Calculated maximum atomic spin moment and maximum gap near the Fermi level of point defects in crystals that contain germanium

The maximum atomic spin moment and maximum gap near the Fermi level given here for 10 point defects in crystals that contain germanium are results of LDA calculations run in SIESTA 5.4.2. The structures were not relaxed with the method used here but with PBE.

```
crystal       crystal structure                                             defect  max. spin moment of an atom (μB)  max. gap near the Fermi level (eV)
ZnCdGeSnO6                   R3                       Ge vacancy, cell of 39 atoms                              0.54                                0.88
Si2GeN4                      Cc                       Ge vacancy, cell of 27 atoms                              0.59                                2.59
Si5GeN8                     I-4                         Al-doped, cell of 28 atoms                              0.09                                2.98
Li6MoGeO8                    P2  Mo-on-Li antisite (site 5 of 6), cell of 32 atoms                              0.63                                0.65
Si3GeO8                    Cmmm                   F interstitial, cell of 25 atoms                              0.60                                1.95
SiGe5N8                     I-4                                             10% Ga                              0.08                                1.87
BaSr2MgGe2O8              P-3m1                          P-doped, cell of 28 atoms                              0.60                                2.01
SiGe3N4O2                    P1                          C-doped, cell of 30 atoms                              0.62                                1.93
Si4GeSnN8                    Pm         Si vacancy (site 4 of 4), cell of 27 atoms                              0.81                                1.70
SiGeO4                     P2_1                       Si vacancy, cell of 23 atoms                              0.90                                2.06
```

The maximum atomic spin moment ranges from 0.08 μB for SiGe5N8 with 10% Ga to 0.90 μB for the Si vacancy in SiGeO4. The table shows no clear relation between the maximum gap near the Fermi level and the maximum atomic spin moment. Averaged over the 6 crystals that contain oxygen, the maximum atomic spin moment is 0.65 μB. The remaining crystals average 0.39 μB.